For 19 crystals of the Cu3Au type, the lattice parameter a, Young's modulus and Grüneisen parameter were computed at the PET-OMAD-S level in UPET and are listed here.

```
crystal   a (Å)  Young's modulus (GPa)  Grüneisen parameter at 300 K
Sr3Ca    5.8022                   17.8                         1.099
Ag3Pb    4.2590                   49.9                         2.599
InAg3    4.1412                   58.6                         1.954
MgAg3    4.0760                   96.6                         2.248
Pd3Pb    4.0396                  136.4                         2.759
Ag3Pd    4.0025                  111.7                         2.601
CuAu3    3.9692                   96.6                         3.082
TiAl3    3.9489                  147.0                         1.296
ZrIr3    3.9319                  378.4                         2.147
Pt3Rh    3.8806                  231.1                         2.453
NbZn3    3.8780                  180.4                         2.087
Pd3Ir    3.8541                  248.6                         2.527
PtIr3    3.8487                  495.2                         2.707
TiIr3    3.8310                  453.9                         2.470
Ir3Ru    3.8131                  639.2                         2.544
PdRh3    3.8014                  338.9                         2.396
PtRu3    3.7988                  496.7                         2.506
Ni3Ge    3.5230                  243.4                         2.143
Mn3Fe    3.4451                  324.6                         2.249
```

No clear trend linked the Young's modulus to the Grüneisen parameter in this set of crystals. The largest Grüneisen parameter in the table was found for CuAu3, at 3.082. The smallest Grüneisen parameter was that of Sr3Ca, at 1.099.